Below are the effective hole mass and band gap of 11 crystals that contain sulfur. All values were calculated at the r2SCAN level with VASP.

```
crystal      structure  hole mass (mₑ)  band gap (eV)
ScCuSeS           Pmm2           1.165           1.35
CuCSN           P6_3mc           0.789           2.17
ScPS4              I-4           1.614           1.89
Ga2CuAsS2        I-4m2           0.251           0.40
YCuS2             R-3m           0.629           2.12
MgZnCd2S4          R3m           0.469           2.07
Mg3Zn3Te5S        P3m1           0.379           1.87
Ga2CdS4         spinel           0.697           1.94
MgCd2HgS4         P3m1           0.371           1.18
Mg3Pb3Se4S2       P4mm           0.333           1.32
MgAl3InCdS8        R3m           1.272           2.30
```

Ga2CuAsS2 shows the smallest effective hole mass (0.251 mₑ), and ScPS4 the largest (1.614 mₑ). The band gap and the effective hole mass broadly rise together. Crystals with a larger band gap mostly also have a larger effective hole mass. Compare MgZnCd2S4 with ScCuSeS. The band gap is 2.07 eV for MgZnCd2S4 and 1.35 eV for ScCuSeS, so it is larger for MgZnCd2S4, yet the effective hole mass of MgZnCd2S4, 0.469 mₑ, is smaller than the 1.165 mₑ of ScCuSeS. ScPS4 and Mg3Zn3Te5S have nearly the same band gap (1.89 eV and 1.87 eV), but clearly different effective hole masses (1.614 mₑ and 0.379 mₑ).